This table holds maximum zone-centre phonon frequency without LO shift and density for 11 crystals of space group R3m that contain phosphorus, all calculated in UPET at the PET-OMat-S level.

| crystal | max. phonon at Γ, no LO shift (cm⁻¹) | density (g/cm³) |
|---|---|---|
| Al3B2P5 | 706.3 | 2.49 |
| AlSbP2 | 463.9 | 3.30 |
| Al2Ga3P5 | 455.4 | 3.33 |
| GaB4PN4 | 1184.4 | 4.09 |
| BSbP2 | 619.8 | 4.11 |
| Ga5AsP4 | 369.3 | 4.24 |
| Ga4In3P7 | 361.2 | 4.29 |
| Al3In4As4P3 | 433.0 | 4.33 |
| Ga3In4AsP6 | 350.2 | 4.50 |
| In4As3P | 292.8 | 5.15 |
| CaHfPN | 437.6 | 6.57 |

Density is highest for CaHfPN, at 6.57 g/cm³, and lowest for Al3B2P5, at 2.49 g/cm³. In most pairs of crystals, the one with the higher density has the lower maximum zone-centre phonon frequency without LO shift. An exception: CaHfPN has a higher density than Ga4In3P7 (6.57 g/cm³, 4.29 g/cm³), while its maximum zone-centre phonon frequency without LO shift of 437.6 cm⁻¹ is higher than the 361.2 cm⁻¹ of Ga4In3P7. For the 4 crystals that contain aluminium, the mean density comes to 3.36 g/cm³. The other crystals give 4.71 g/cm³. Compare GaB4PN4 and BSbP2: density nearly equal at 4.09 g/cm³ and 4.11 g/cm³, maximum zone-centre phonon frequency without LO shift well apart at 1184.4 cm⁻¹ and 619.8 cm⁻¹.